Using GPAW with r2SCAN, I obtained the mean nearest-neighbour distance and effective electron mass of 10 crystals of three elements, listed in the table below. The mean atomic mass in the table is not a result of the calculations but follows directly from the chemical formula.

```
crystal      structure  mean nearest-neighbour distance (Å)  mean atomic mass (u)  electron mass (mₑ)
CdPbSe2         P6_3mc                                 2.72                119.39               0.290
Mg4As2Se         P-6m2                                 2.54                 46.58               0.164
Cs3NaH4           Pmmm                                 2.89                 53.22               0.494
HgPbS2            P3m1                                 2.64                117.98               0.218
CaMgGe    half-Heusler                                 2.93                 45.67               0.352
Si3Ge3N8            C2                                 1.76                 29.59               0.379
Li2PdH4         I4/mmm                                 1.80                 17.76               0.356
TiSi2C3         P6_3mc                                 1.92                 23.34               0.765
V2ZnO6            C2/m                                 1.74                 29.25               1.749
Al6AsP5           C222                                 2.38                 32.64               0.318
```

CaMgGe has the largest mean nearest-neighbour distance in the table, at 2.93 Å, while the smallest mean nearest-neighbour distance, 1.74 Å, belongs to V2ZnO6. As a rule, though with some exceptions, I find a larger mean nearest-neighbour distance for crystals whose mean atomic mass is higher. This does not hold for HgPbS2 and CaMgGe. Although the mean atomic mass of HgPbS2 is higher (117.98 u compared with 45.67 u), its mean nearest-neighbour distance of 2.64 Å is smaller than the 2.93 Å of CaMgGe. I also find the tendency broken for Si3Ge3N8 and TiSi2C3. Here Si3Ge3N8 has a mean atomic mass of 29.59 u and TiSi2C3 one of 23.34 u, so the mean atomic mass of Si3Ge3N8 is higher, but the mean nearest-neighbour distance of Si3Ge3N8 is smaller, at 1.76 Å against 1.92 Å.